### Crystals of space group P4mm that contain ruthenium: lattice parameter a and density

Each of the 15 crystals of space group P4mm that contain ruthenium in the table was calculated with r2SCAN in GPAW, and the table gives the resulting lattice parameter a and density.

| crystal | a (Å) | density (g/cm³) |
|---|---|---|
| Ti3TaNb4Ru8 | 3.06 | 10.205 |
| TiTaCo3Ru3 | 3.73 | 11.363 |
| Al6CoRhRu4 | 4.19 | 7.720 |
| TaCo3Ru3W | 3.74 | 13.463 |
| TiIr3Ru3Mo | 3.85 | 14.910 |
| TiTaCuRu | 3.06 | 11.007 |
| Ru4AsP | 3.81 | 9.941 |
| TaNb2Ru2W | 3.19 | 12.876 |
| TaAlRhRu | 3.01 | 11.679 |
| NbAlRhRu | 3.01 | 9.190 |
| TaAlNiRu | 3.00 | 10.929 |
| TiNi3Ru3Mo | 3.73 | 10.035 |
| TiAlNiRu | 3.05 | 7.303 |
| TiAlIrRu | 3.06 | 10.884 |
| TaCo3Ru3Mo | 3.74 | 12.100 |

Of all the entries, Al6CoRhRu4 reaches the largest lattice parameter a and TaAlNiRu the smallest, with 4.19 Å and 3.00 Å respectively. Sorting the crystals by density does not bring any clear order into their lattice parameters a.

Among the 4 crystals that contain cobalt, the lattice parameter a averages 3.85 Å. For the remaining crystals, the average is 3.26 Å. Ti3TaNb4Ru8 and TiNi3Ru3Mo have nearly the same density (10.205 g/cm³ and 10.035 g/cm³), yet their lattice parameters a differ clearly: 3.06 Å and 3.73 Å.